## Comparing formation energy and maximum zone-centre phonon frequency without LO shift across crystals of space group Cmcm

In this section we compare 12 crystals of space group Cmcm. With PBEsol in the unnamed plane-wave code, we calculate their formation energy and maximum zone-centre phonon frequency without LO shift, which the table lists. The formula of each crystal fixes its mean atomic mass, so this column is not a result of the calculations.

| crystal | formation energy (eV/atom) | max. phonon at Γ, no LO shift (cm⁻¹) | mean atomic mass (u) |
|---|---|---|---|
| RbPbI3 | -1.17 | 108.45 | 135 |
| ZrSn2 | -0.50 | 198.22 | 110 |
| Ni2W | -0.11 | 277.12 | 100 |
| BaSi | -0.50 | 349.12 | 83 |
| BaCdSO | -1.65 | 551.42 | 74 |
| MnPbO2 | -1.15 | 597.30 | 74 |
| VGa | -0.17 | 315.65 | 60 |
| NbB | -0.85 | 617.51 | 52 |
| TiNb2N3 | -1.48 | 692.57 | 46 |
| AlNi | -0.45 | 409.20 | 43 |
| TiSi2 | -0.67 | 466.47 | 35 |
| K2CrO4 | -2.04 | 950.25 | 28 |

At 950.25 cm⁻¹, the maximum zone-centre phonon frequency without LO shift of K2CrO4 is the highest maximum zone-centre phonon frequency without LO shift in the table. The lowest maximum zone-centre phonon frequency without LO shift belongs to RbPbI3, with 108.45 cm⁻¹. Crystals with a higher maximum zone-centre phonon frequency without LO shift tend to have a lower mean atomic mass. The trend breaks for MnPbO2 and AlNi. Although the maximum zone-centre phonon frequency without LO shift of MnPbO2 is higher (597.30 cm⁻¹, compared with 409.20 cm⁻¹ for AlNi), the mean atomic mass of MnPbO2 is higher (74 u, compared with 43 u). The mean maximum zone-centre phonon frequency without LO shift is 699.66 cm⁻¹ for the 3 crystals that contain oxygen, compared with 381.59 cm⁻¹ for the rest of the table.